**Calculated minimum direct gap, mean nearest-neighbour distance and surface energy of films with (001) faces**

We report the minimum direct gap, mean nearest-neighbour distance and surface energy of 6 films with (001) faces. Every value results from a calculation with optB88-vdW in CP2K 2026.2.

\begin{tabular}{lrrrrr}
\hline
crystal & crystal structure & film & minimum direct gap (eV) & mean nearest-neighbour distance (Å) & surface energy (J/m²) \\
\hline
TlBr(001) & rock salt & 10.2 Å & 2.6 & 3.3036 & 0.21 \\
CsI3(001) & Pnma & 10.1 Å & 1.6 & 3.1993 & 0.21 \\
PbSe(001) & rock salt & 9.3 Å & 0.9 & 3.0486 & 0.39 \\
KVSe2(001) & C2/c & 7.8 Å & 0.3 & 2.5573 & 0.78 \\
ZnWO4(001) & P2/c & 7.4 Å & 2.9 & 1.8432 & 1.35 \\
ZrTiO4(001) & P2\_12\_12 & 11.4 Å & 2.5 & 1.9584 & 2.58 \\
\hline
\end{tabular}

The largest minimum direct gap belongs to ZnWO4(001) (2.9 eV) and the smallest minimum direct gap to KVSe2(001) (0.3 eV). In this set, the mean nearest-neighbour distance does not follow the minimum direct gap in any evident way.